Below are 11 films that contain germanium. For each, ionisation energy, band gap, electron affinity and surface energy were computed with PBEsol in VASP 6.6.1.

```
crystal           crystal structure    film  ionisation energy (eV)  band gap (eV)  electron affinity (eV)  surface energy (J/m²)
HfGeO4(010)                  P2_1/m   3.9 Å                    7.66           4.48                   3.182                  0.463
SiGeO4(010)                      Pc  10.2 Å                    7.99           3.57                   4.428                  1.328
GeO2(001)                  P4_12_12   7.2 Å                    8.07           2.19                   5.877                  1.548
MgGeN2(010)                  Pna2_1   9.9 Å                    5.52           2.16                   3.364                  1.809
ZnGeO3(11-20)                   R-3   7.5 Å                    7.24           1.96                   5.272                  1.190
GeSnO4(100)                 P-42_1m   6.9 Å                    8.04           1.81                   6.226                  1.100
ZnGeAsP(11-20)                  R3m   3.9 Å                    5.47           1.11                   4.355                  0.572
Ca4SiGe(101)                 P4/mmm   4.1 Å                    2.78           0.58                   2.200                  0.529
Ge2SeS(010)                      Cm   5.8 Å                    4.74           0.53                   4.210                  0.427
GeSn2Te2S(11-20)               P3m1   6.3 Å                    4.52           0.34                   4.177                  0.401
GeSnTeSe(010)                   R3m   6.3 Å                    4.54           0.31                   4.224                  0.438
```

Crystals with a larger electron affinity tend to have a higher ionisation energy. Exceptions exist. Take GeSnTeSe(010): its electron affinity, 4.224 eV, is larger than that of HfGeO4(010), 3.182 eV. Yet its ionisation energy, 4.54 eV, is lower than that of HfGeO4(010), 7.66 eV. Compare SiGeO4(010) (electron affinity 4.428 eV, ionisation energy 7.99 eV) with ZnGeAsP(11-20) (electron affinity 4.355 eV, ionisation energy 5.47 eV). The electron affinity is nearly equal, the ionisation energy is not. The electron affinity of GeSnO4(100) is the largest here, at 6.226 eV. That of Ca4SiGe(101) is the smallest, at 2.200 eV. Of the crystals, 5 contain oxygen. Their mean electron affinity is 4.997 eV, against 3.755 eV for the others.